## Table of band gap and density for crystals that contain aluminium

The table lists the band gap and density of 10 crystals that contain aluminium, calculated with r2SCAN in VASP. Calculations of this kind do not show whether all of these crystals can be made, and some exist only on paper.

<table>
<tr><th>crystal</th><th>band gap (eV)</th><th>density (g/cm³)</th></tr>
<tr><td>Y3AlGaIn3N8 (Cm)</td><td>1.43</td><td>6.7</td></tr>
<tr><td>Al2BAs3 (I-4m2)</td><td>1.14</td><td>4.1</td></tr>
<tr><td>AlIn3Cu2Au2Te8 (C2)</td><td>0.31</td><td>6.4</td></tr>
<tr><td>AlGa2In3Sb6 (Cm)</td><td>0.30</td><td>5.4</td></tr>
<tr><td>TiAl9Ni2Pt3 (R3)</td><td>0.00</td><td>7.0</td></tr>
<tr><td>TiAl2 (I4_1/amd)</td><td>0.00</td><td>3.6</td></tr>
<tr><td>Ti3AlCu2 (Pmmn)</td><td>0.00</td><td>5.5</td></tr>
<tr><td>TaAl10Cu (R-3)</td><td>0.00</td><td>4.6</td></tr>
<tr><td>HfAl3 (I4/mmm)</td><td>0.00</td><td>6.4</td></tr>
<tr><td>NbAl3 (I4/mmm)</td><td>0.00</td><td>4.6</td></tr>
</table>

In this table, the band gap and the density show no clear relation. For the 3 crystals that contain indium, the mean density comes to 6.2 g/cm³. For the others it comes to 5.1 g/cm³.